The table below lists the work function and density of states near the Fermi level of 11 films with (101) faces, all calculated with PBEsol in VASP 6.6.1.

| crystal | crystal structure | film | work function (eV) | DOS within 0.2 eV of the Fermi level (states/eV per atom) |
|---|---|---|---|---|
| AlCu(101) | P4/mmm | 10.7 Å | 4.506 | 0.2 |
| YB2C2(101) | P4/mbm | 7.3 Å | 3.486 | 0.3 |
| AgO(101) | P4_2/mmc | 5.6 Å | 5.690 | 0.4 |
| TiH2(101) | I4/mmm | 7.6 Å | 4.225 | 0.5 |
| LaNi2As2(101) | I4/mmm | 11.4 Å | 4.598 | 0.7 |
| LaMn2Si2(101) | I4/mmm | 11.1 Å | 4.613 | 0.8 |
| BaMn2P2(101) | – | 7 Å, P at the surface | 3.949 | 0.8 |
| LaMn2Ge2(101) | I4/mmm | 3.8 Å | 4.579 | 0.9 |
| AlPt3(101) | I4/mcm | 4.5 Å | 5.339 | 0.9 |
| ZrH(101) | P4_2/mmc | 5.4 Å | 3.956 | 1.0 |
| Th4ZnAg(101) | – | 9 Å, Zn at the surface | 3.393 | 1.4 |

Work function and density of states near the Fermi level don't follow each other in any obvious way here. The work function runs from 3.393 eV for Th4ZnAg(101) up to 5.690 eV for AgO(101).